This table holds calculated values of the densities of states near the Fermi level for 11 crystals that contain germanium. The calculations were done in CP2K at the rev-vdW-DF2 level. We take the crystal structures as relaxed earlier with r2SCAN. The mean atomic mass follows from the formula and does not depend on the calculations.

```json
[
  {"crystal": "NbSi3Ge2C2", "structure": "Cmm2", "mean atomic mass (u)": 43.3, "DOS within 0.2 eV of the Fermi level (states/eV per atom)": 0.4},
  {"crystal": "Si3Ge2SnC2", "structure": "Cmm2", "mean atomic mass (u)": 46.5, "DOS within 0.2 eV of the Fermi level (states/eV per atom)": 0.2},
  {"crystal": "Si3Ge2SnC2", "structure": "Pmm2", "mean atomic mass (u)": 46.5, "DOS within 0.2 eV of the Fermi level (states/eV per atom)": 0.2},
  {"crystal": "Ti2V2SiGe", "structure": "P4mm", "mean atomic mass (u)": 49.7, "DOS within 0.2 eV of the Fermi level (states/eV per atom)": 0.6},
  {"crystal": "ZrTiSiGe", "structure": "Pmmm", "mean atomic mass (u)": 60.0, "DOS within 0.2 eV of the Fermi level (states/eV per atom)": 0.5},
  {"crystal": "Ti2Mo2SiGe", "structure": "P4mm", "mean atomic mass (u)": 64.7, "DOS within 0.2 eV of the Fermi level (states/eV per atom)": 0.7},
  {"crystal": "W2MoSi5Ge", "structure": "Cm", "mean atomic mass (u)": 75.2, "DOS within 0.2 eV of the Fermi level (states/eV per atom)": 0.1},
  {"crystal": "HfTi3Ge4", "structure": "Pmmm", "mean atomic mass (u)": 76.6, "DOS within 0.2 eV of the Fermi level (states/eV per atom)": 0.5},
  {"crystal": "ZrHfSiGe", "structure": "Pmmm", "mean atomic mass (u)": 92.6, "DOS within 0.2 eV of the Fermi level (states/eV per atom)": 0.4},
  {"crystal": "BaAuSi2Ge", "structure": "I4mm", "mean atomic mass (u)": 92.6, "DOS within 0.2 eV of the Fermi level (states/eV per atom)": 0.2},
  {"crystal": "PdPt3Si2Ge2", "structure": "Pm", "mean atomic mass (u)": 111.6, "DOS within 0.2 eV of the Fermi level (states/eV per atom)": 0.3}
]
```

For the density of states near the Fermi level, the two extremes are Ti2Mo2SiGe, at 0.7 states/eV per atom, and W2MoSi5Ge, at 0.1 states/eV per atom. Knowing the density of states near the Fermi level of a crystal here tells us little about its mean atomic mass. These calculations are silent on whether the crystals can be made in practice. Several of them may exist only on paper.